For 17 crystals of space group R3 that contain oxygen, r2SCAN calculations in the unnamed plane-wave code yield the birefringence, lattice parameter a and electronic permittivity shown in the table.

\begin{tabular}{lrrr}
\hline
crystal & birefringence, extraordinary less ordinary index & a (Å) & electronic relative permittivity \\
\hline
NaZr2BiO6 & -0.100 & 5.7307 & 4.76 \\
YIn3O6 & -0.059 & 5.5719 & 4.25 \\
ScIn3O6 & -0.061 & 5.4594 & 4.36 \\
GaIn3O6 & -0.052 & 5.3796 & 4.40 \\
SrCaTi2O6 & -0.217 & 5.3318 & 4.34 \\
MgSc2HfO6 & -0.062 & 5.3113 & 4.07 \\
NaLiNb2O6 & -0.076 & 5.2867 & 4.77 \\
HfZn2SnO6 & -0.106 & 5.2739 & 4.30 \\
TiZn2SnO6 & -0.165 & 5.1922 & 4.83 \\
MgTiZnSnO6 & -0.187 & 5.1811 & 4.40 \\
Mg2GeSnO6 & -0.092 & 5.1137 & 3.49 \\
Zn2SiSnO6 & -0.033 & 5.0610 & 4.04 \\
HfZn2SiO6 & -0.031 & 5.0544 & 4.15 \\
MgHfAl2O6 & -0.044 & 5.0333 & 3.52 \\
YAl3O6 & -0.039 & 5.0211 & 3.48 \\
Cd2SiGeO6 & 0.048 & 4.9995 & 3.99 \\
Mg2SiGeO6 & -0.066 & 4.8419 & 3.20 \\
\hline
\end{tabular}

At 5.7307 Å, the lattice parameter a of NaZr2BiO6 is the largest in the set. Mg2SiGeO6 has the smallest, 4.8419 Å. The electronic permittivity and the lattice parameter a mostly increase together across the table.

Compare TiZn2SnO6 and YIn3O6. The electronic permittivity of TiZn2SnO6 is higher, 4.83 against 4.25, yet its lattice parameter a of 5.1922 Å is smaller than the 5.5719 Å of YIn3O6. For the 4 crystals that contain silicon, the lattice parameter a averages 4.9892 Å. The rest average 5.2990 Å.